We calculated the maximum atomic spin moments of 11 crystals of three elements with PBE+U, using GPAW, and collected the results in the table below. Before these calculations, all structures were relaxed with PBE. The mean atomic mass needs no calculation of this kind, since the formula fixes it.

| crystal | structure | max. spin moment of an atom (μB) | mean atomic mass (u) |
|---|---|---|---|
| Cu2As2O7 | C2/m | 0.7 | 35 |
| MgCuO2 | Pm | 0.8 | 30 |
| NaNiO2 | C2/m | 1.2 | 28 |
| MgCoO2 | P3m1 | 2.6 | 29 |
| ZnCoO2 | R-3m | 2.6 | 39 |
| NaFeF3 | Cmcm | 3.7 | 27 |
| Fe3TeO6 | R3 | 4.1 | 39 |
| V2MnO6 | C2/m | 4.4 | 28 |
| MnZnO2 | Pmc2_1 | 4.5 | 38 |
| YMn2O4 | C2/c | 4.5 | 38 |
| LiMnF3 | Pccn | 4.6 | 24 |

Of all the crystals listed, LiMnF3 has the largest maximum atomic spin moment at 4.6 μB, while Cu2As2O7 has the smallest at 0.7 μB. In this table there is no clear relation between the mean atomic mass and the maximum atomic spin moment. If we take only the 4 crystals that contain manganese, the mean maximum atomic spin moment is 4.5 μB. For the rest it is 2.2 μB.